Below are the lattice parameter b and lattice parameter c for 6 crystals of space group P2_1/m that contain tellurium, calculated with LDA as implemented in CP2K.

```
crystal    b (Å)    c (Å)
ZrTe3      3.848  10.0387
Mo2Te3Se   3.451  13.7807
InSbTe2Se  4.149   9.8898
BiSbTe3    4.322  10.2985
SnBiSbTe4  4.345  13.8324
MoTe2      3.485  13.6136
```

Sorting by lattice parameter c tells little about the lattice parameter b here, as the two do not appear to be related. Mo2Te3Se and SnBiSbTe4 are close in lattice parameter c (13.7807 Å compared with 13.8324 Å) while their lattice parameter b values, 3.451 Å and 4.345 Å, are well apart.